**Boron-doped crystals: change in volume per atom and distance to the site's neighbours**

The table below lists the change in volume per atom and distance to the site's neighbours of 10 boron-doped crystals, all calculated with r2SCAN in the unnamed code.

```
crystal    crystal structure                     defect  change in volume (%)  mean distance to neighbours (Å)
Hf4CN2                I4/mmm  B-doped, cell of 35 atoms                 1.174                            2.319
ZrTi2C3                P-3m1  B-doped, cell of 24 atoms                 0.918                            2.293
Ti3AlC                 Pm-3m  B-doped, cell of 35 atoms                 0.880                            2.123
SnC                   P6_3mc  B-doped, cell of 48 atoms                 0.605                            2.208
HfWCN                   P3m1  B-doped, cell of 36 atoms                 0.596                            2.269
SiN2                    Pa-3  B-doped, cell of 48 atoms                −0.960                            1.857
InCuSiSe4                I-4  B-doped, cell of 35 atoms                −1.425                            2.078
Ge3C5                  P-43m  B-doped, cell of 64 atoms                −1.595                            1.740
Si                      Cmcm  B-doped, cell of 36 atoms                −2.598                            2.065
Si10GeC                   Cm  B-doped, cell of 36 atoms                −2.629                            2.082
```

Looking down the columns, crystals with a larger change in volume per atom usually also show a larger distance to the site's neighbours. B-doped SiN2 and B-doped Si10GeC go against the trend. The change in volume per atom is larger for B-doped SiN2 (−0.960 % versus −2.629 %), but the distance to the site's neighbours of B-doped SiN2 (1.857 Å) is smaller than that of B-doped Si10GeC (2.082 Å). If you take the 4 entries that contain silicon, their change in volume per atom averages −1.903 %. For the others the average is 0.430 %. The largest change in volume per atom in the table belongs to B-doped Hf4CN2 (1.174 %). The smallest belongs to B-doped Si10GeC (−2.629 %).